Maximum atomic spin moments for crystals of space group Cmmm

Using SIESTA 5.4.2 with AM05, we calculated the maximum atomic spin moments of 8 crystals of space group Cmmm, and the results are collected in the table. Geometries come from an earlier relaxation with PBE. Only the formula is needed for the mean atomic mass, so it is not a result of the calculations.

| crystal | max. spin moment of an atom (μB) | mean atomic mass (u) |
|---|---|---|
| Mn2Hg2N | 4.27 | 105 |
| Mn2Zn2N | 3.73 | 51 |
| FeNiPdPt | 3.09 | 104 |
| CoNiPdPt | 1.94 | 105 |
| La2TiAl3O9 | 1.01 | 37 |
| CrNiPdPt | 2.42 | 103 |
| TiVO4 | 0.93 | 27 |
| NbVO4 | 1.56 | 35 |

Maximum atomic spin moment and mean atomic mass tend to rise together here: where the maximum atomic spin moment is larger, the mean atomic mass is usually higher too. Mn2Zn2N and CoNiPdPt run against this tendency: Mn2Zn2N has the larger maximum atomic spin moment of the two (3.73 μB against 1.94 μB), yet its mean atomic mass is lower (51 u against 105 u). At 4.27 μB, the maximum atomic spin moment of Mn2Hg2N is the largest listed. TiVO4 sits at the other end with 0.93 μB. Crystals that contain oxygen, 3 in all, reach a mean maximum atomic spin moment of 1.17 μB. The remaining ones come to 3.09 μB.